This record gives calculated band gaps for 9 crystals that contain indium. The calculations were run in Quantum ESPRESSO 7.5 with LDA. All calculations used structures previously relaxed at the PBEsol level. The mean atomic mass was not a result of the calculations. It followed from the chemical formula.

```
crystal	structure	mean atomic mass (u)	band gap (eV)
AlIn3N4	Pmm2	53.4	0.24
Ga2In2SbAs2P	Pm	84.0	0.00
GaInN2	R3m	53.1	0.27
Ga2InAs3	P3m1	79.8	0.00
Al2GaIn3N6	P31m	46.0	0.78
GaIn2As3	Cmcm	87.4	0.00
LaScIn2O6	R3	51.0	2.56
In4AuPd3	P3m1	121.9	0.00
ScInO3	R-3	41.6	2.92
```

The mean band gap was 0.21 eV among the 5 crystals that contain gallium and 1.43 eV among the rest. Crystals with a larger band gap generally had a lower mean atomic mass. LaScIn2O6 and Al2GaIn3N6 went against this trend. LaScIn2O6 had the larger band gap of the two (2.56 eV against 0.78 eV), yet its mean atomic mass was higher: 51.0 u against 46.0 u.